The table lists the density, density of states near the Fermi level and volume per atom of 10 crystals of space group Cm. All values were calculated with PBEsol in VASP.

| crystal | density (g/cm³) | DOS within 0.2 eV of the Fermi level (states/eV per atom) | volume per atom (Å³) |
|---|---|---|---|
| TiAl4Co2 | 4.90 | 0.7 | 13.257 |
| FeCo3Ni | 9.18 | 1.0 | 10.536 |
| CdGe2SnAs4 | 5.75 | 0.3 | 24.407 |
| SiSnPb | 6.32 | 0.1 | 31.016 |
| TiMoH | 7.25 | 0.7 | 11.052 |
| Cu3Sn2Sb2 | 8.08 | 0.4 | 19.714 |
| Pd3Sn2Sb2 | 9.23 | 0.4 | 20.556 |
| Fe2CoPdB2 | 8.73 | 0.9 | 9.471 |
| SiGe4C5 | 5.40 | 0.1 | 11.639 |
| Cu5TeS4 | 5.26 | 0.7 | 18.091 |

The volume per atom was largest for SiSnPb and smallest for Fe2CoPdB2, with values of 31.016 Å³ and 9.471 Å³. Where the volume per atom was larger, the density of states near the Fermi level was mostly lower. An example that did not follow was Cu3Sn2Sb2 against SiGe4C5. The volume per atom was 19.714 Å³ for Cu3Sn2Sb2 and 11.639 Å³ for SiGe4C5, yet the density of states near the Fermi level of Cu3Sn2Sb2 (0.4 states/eV per atom) was higher than that of SiGe4C5 (0.1 states/eV per atom).